The table below has 13 point defects in crystals that contain scandium in it. The columns are density of states near the Fermi level, change in volume per atom and distance to the site's neighbours. None of it is measured. It all comes from HSE06 runs in the unnamed code.

| crystal | crystal structure | defect | DOS within 0.4 eV of the Fermi level (states/eV per atom) | change in volume (%) | mean distance to neighbours (Å) |
|---|---|---|---|---|---|
| Sc3InN2 | P6_3/mmc | 25% P | 0.26 | 8.56 | 2.5099 |
| Sc3InN | Pm-3m | P-doped, cell of 40 atoms | 0.40 | 3.69 | 2.4056 |
| Sc4Ge3 | I-43d | 16.7% Sn | 0.39 | 3.08 | 2.9582 |
| Sc5Ge3 | P6_3/mcm | Sn-doped, cell of 32 atoms | 0.42 | 1.34 | 3.0519 |
| ScS | rock salt | Se-doped, cell of 32 atoms | 0.44 | 1.02 | 2.7238 |
| Sc3GeN2 | P6_3/mmc | O-doped, cell of 36 atoms | 0.18 | -0.21 | 2.2725 |
| Sc4GaPt3 | R-3m | Si-doped, cell of 32 atoms | 0.43 | -0.34 | 3.0284 |
| Sc2C | CdI2 type | Hf-doped, cell of 27 atoms | 0.57 | -0.57 | 2.2148 |
| ScPd6Sb | P4/mmm | Ge-doped, cell of 32 atoms | 0.27 | -0.96 | 2.7871 |
| Sc7P3 | P6_3mc | Nb-doped, cell of 40 atoms | 0.53 | -0.97 | 2.6578 |
| Y4ScAs5 | I4/m | Ti-doped, cell of 40 atoms | 0.11 | -1.08 | 2.7208 |
| Sc6In2O | Fm-3m | Si-doped, cell of 36 atoms | 0.81 | -1.53 | 3.0616 |
| ScInTe2 | R3m | As-doped, cell of 28 atoms | 0.10 | -2.22 | 2.7449 |

Which crystal has the highest density of states near the Fermi level? That's Si-doped Sc6In2O, at 0.81 states/eV per atom. The lowest belongs to As-doped ScInTe2, at 0.10 states/eV per atom. In this set of crystals, the distance to the site's neighbours and the density of states near the Fermi level don't show a clear connection. The distance to the site's neighbours of Se-doped ScS is 2.7238 Å. For As-doped ScInTe2 it's 2.7449 Å. Almost the same. But the density of states near the Fermi level is 0.44 states/eV per atom for one and 0.10 states/eV per atom for the other.